The table lists the volume per atom and formation energy of 12 crystals that contain tantalum, calculated with r2SCAN in VASP. The mean atomic mass does not come from the calculations. It follows from the formula.

| crystal | structure | volume per atom (Å³) | mean atomic mass (u) | formation energy (eV/atom) |
|---|---|---|---|---|
| TaW5 | Cmmm | 16.26 | 183.36 | -0.0391 |
| Ta2Ni | I4/mcm | 15.49 | 140.20 | -0.2375 |
| Ta2NbGe3 | P-3m1 | 17.93 | 112.12 | 0.0032 |
| ZrTa7Si8 | Pmmm | 15.95 | 98.91 | -0.2521 |
| ZrTa6C7 | C2/m | 11.38 | 90.07 | -0.7864 |
| Ta3Si4Ge2 | Fmm2 | 15.05 | 88.94 | -0.2725 |
| Hf2TaNbC4 | C2/m | 11.75 | 84.86 | -0.9833 |
| Ta4NbV3C4 | Pm | 12.79 | 84.80 | -0.6258 |
| TaNi6Ir2Si3 | Pm | 12.08 | 83.48 | -0.4566 |
| TaNb5Al4Mo6 | C2 | 16.23 | 83.07 | -0.2590 |
| TaW2MoSi8 | P2/m | 13.67 | 72.44 | -0.3514 |
| Sr2TaBiO6 | P4/mmm | 15.29 | 66.12 | -2.5354 |

ZrTa6C7 shows the smallest volume per atom, 11.38 Å³, and Ta2NbGe3 the largest, 17.93 Å³. In most pairs of crystals, the one with the higher formation energy also has the larger volume per atom.

TaNi6Ir2Si3 breaks the pattern relative to Sr2TaBiO6. Its formation energy is higher (-0.4566 eV/atom against -2.5354 eV/atom), and still its volume per atom is smaller (12.08 Å³ against 15.29 Å³). Likewise, Ta2Ni shows a higher formation energy than TaNb5Al4Mo6 (-0.2375 eV/atom versus -0.2590 eV/atom) and still has a volume per atom (15.49 Å³) that is smaller than that of TaNb5Al4Mo6 (16.23 Å³). Of the crystals, 3 contain carbon. Their mean volume per atom is 11.97 Å³, compared with 15.33 Å³ for the rest.